## Calculated density of states near the Fermi level and degree of spin polarisation near the Fermi level for a set of crystals that contain tin

For 18 crystals that contain tin, the density of states near the Fermi level and degree of spin polarisation near the Fermi level given below were computed with VASP 6.6.1 at the r2SCAN level.

| crystal | DOS within 0.2 eV of the Fermi level (states/eV per atom) | degree of spin polarisation (%) |
|---|---|---|
| MnCoSn4 (I422) | 0.549 | 19.4 |
| Mn2AlGaSn2 (P4mm) | 0.502 | 34.2 |
| MnSn2 (P4/mmm) | 0.504 | 17.9 |
| CuSnO3 (R-3) | 0.600 | 100.0 |
| Co2NiSn (F-43m) | 1.325 | 74.5 |
| InNi3Au3Sn (Pmm2) | 0.735 | 40.0 |
| Co3Au3Sn2 (R-3m) | 0.534 | 48.4 |
| Co3SnC (Pm-3m) | 0.382 | 39.1 |
| MnAg2Sn (Heusler) | 0.251 | 22.9 |
| CoSn (CsCl type) | 0.298 | 40.5 |
| TiSnH6 (Fm-3m) | 0.804 | 98.7 |
| GdSn3 (Cu3Au type) | 0.515 | 10.8 |
| LaTiRuSnO6 (F-43m) | 0.280 | 99.6 |
| MnPd2Sn (Heusler) | 0.380 | 9.3 |
| CoAu3Sn4 (P2/m) | 0.402 | 13.4 |
| TaCo2Sn (Heusler) | 0.392 | 33.0 |
| InCuSn2O6 (Amm2) | 0.265 | 84.2 |
| MnPtSn (P4_2/mmc) | 0.351 | 5.2 |

No consistent trend connects the density of states near the Fermi level with the degree of spin polarisation near the Fermi level in the present data. Of all entries, CuSnO3 shows the highest degree of spin polarisation near the Fermi level, 100.0 %, whereas the degree of spin polarisation near the Fermi level of MnPtSn, 5.2 %, is the lowest.